# Minimum direct gap and mean nearest-neighbour distance across crystals of four elements

The following table covers 14 crystals of four elements and gives their minimum direct gap and mean nearest-neighbour distance as calculated with LDA in Quantum ESPRESSO 7.5. Unlike the other columns, the mean atomic mass follows from the formula rather than from the calculations.

\begin{tabular}{lrrrr}
\hline
crystal & structure & mean atomic mass (u) & minimum direct gap (eV) & mean nearest-neighbour distance (Å) \\
\hline
K3TaSb2O9 & P-3m1 & 45.7 & 1.75 & 2.13 \\
Al4InBN6 & P3m1 & 26.5 & 1.41 & 1.82 \\
Ba2TaBiO6 & Fm-3m & 76.1 & 2.55 & 2.20 \\
YScTa2O8 & P2 & 52.0 & 4.24 & 1.95 \\
ZrTiPb2O6 & I4mm & 64.9 & 2.52 & 2.04 \\
ScGaInN3 & P3m1 & 45.3 & 1.85 & 2.19 \\
WMoSeS3 & P3m1 & 75.8 & 1.67 & 2.40 \\
BaLaAlO4 & I4mm & 52.5 & 2.74 & 2.11 \\
Li3Zn2SbO6 & C2/m & 30.8 & 2.92 & 2.04 \\
ZrHfTiO6 & P3m1 & 46.0 & 2.05 & 2.09 \\
CsLiPb2Cl6 & P4/mmm & 76.7 & 1.56 & 2.97 \\
Zr2SiGeO8 & I-4 & 34.3 & 4.29 & 1.78 \\
Cs2NaYF6 & Fm-3m & 49.2 & 7.40 & 2.34 \\
BaSrHf2O6 & Fm-3m & 67.8 & 3.66 & 2.21 \\
\hline
\end{tabular}

The mean nearest-neighbour distance and the mean atomic mass mostly increase together across the table. One exception is ScGaInN3 compared with ZrTiPb2O6. Its mean nearest-neighbour distance is larger (2.19 Å against 2.04 Å), while its mean atomic mass is lower (45.3 u against 64.9 u).

With a mean nearest-neighbour distance of 2.19 Å for ScGaInN3 and 2.21 Å for BaSrHf2O6, the two match closely, yet their mean atomic masses differ clearly: 45.3 u against 67.8 u. CsLiPb2Cl6 tops the table in mean nearest-neighbour distance with 2.97 Å. Zr2SiGeO8 sits at the bottom with 1.78 Å.